# Minimum direct gap and mean nearest-neighbour distance of single layers

The values of minimum direct gap and mean nearest-neighbour distance below were calculated, not measured. They cover 16 single layers and were obtained with rVV10 in the unnamed code.

| crystal | minimum direct gap (eV) | mean nearest-neighbour distance (Å) |
|---|---|---|
| TiGeO3 | 2.31 | 1.9271 |
| AgNO2 | 1.80 | 1.4841 |
| W2Mo3Se7S3 | 1.48 | 2.5040 |
| Ge3SnSe2S2 | 1.39 | 2.5330 |
| SbSe2 | 1.35 | 2.5522 |
| Sn2AsPCl2 | 1.29 | 2.4442 |
| MoTeS | 1.26 | 2.5342 |
| SiTe2 | 1.22 | 2.5535 |
| ScBiSb2Te6 | 1.13 | 2.9964 |
| PtSnSe4 | 1.10 | 2.6006 |
| Ga2TeSe | 1.06 | 2.5482 |
| GeBi2Te2S2 | 1.01 | 2.8864 |
| SnSe | 1.00 | 2.7560 |
| SiPbTeC | 0.78 | 2.1627 |
| InGeBiTe4 | 0.70 | 3.0236 |
| Hf2TiSe4S2 | 0.22 | 2.5846 |

For the mean nearest-neighbour distance, AgNO2 marks the low end of the table and InGeBiTe4 the high end. Sorting by the mean nearest-neighbour distance roughly sorts the crystals by the minimum direct gap in reverse. One exception involves SbSe2 and SiPbTeC. Of the two, SbSe2 has the larger mean nearest-neighbour distance, 2.5522 Å to 2.1627 Å. Its minimum direct gap, at 1.35 eV, is larger than the 0.78 eV of SiPbTeC. The mean nearest-neighbour distance hardly separates SiTe2 (2.5535 Å) from Hf2TiSe4S2 (2.5846 Å). The minimum direct gap does, at 1.22 eV and 0.22 eV.